## Computed formation energy and volume per atom of crystals of space group Cmcm

The table lists formation energy and volume per atom for 9 crystals of space group Cmcm, calculated at the MACE-MPA-0 level with MACE. The mean atomic mass needs no calculation of the crystal and is derived from the formula alone.

```
crystal   formation energy (eV/atom)  volume per atom (Å³)  mean atomic mass (u)
TaSbS5                        -0.102                35.826                 66.14
YRe2SiC                       -0.501                15.693                100.28
CoNi2B3                       -0.275                 7.897                 34.79
TaSi2                         -0.354                14.535                 79.04
Sn2Pb3O7                      -1.465                15.124                 80.92
BaZnSO                        -1.838                20.236                 62.69
CaSb2                         -0.615                28.852                 94.53
AlMoB                         -0.471                11.535                 44.58
ZrAg                          -0.029                20.410                 99.55
```

The formation energy ranges from -1.838 eV/atom for BaZnSO to -0.029 eV/atom for ZrAg. In this set, volumes per atom and formation energies vary without any clear connection. With volumes per atom of 20.236 Å³ and 20.410 Å³, BaZnSO and ZrAg are almost alike in volume per atom, yet their formation energies differ clearly: -1.838 eV/atom against -0.029 eV/atom.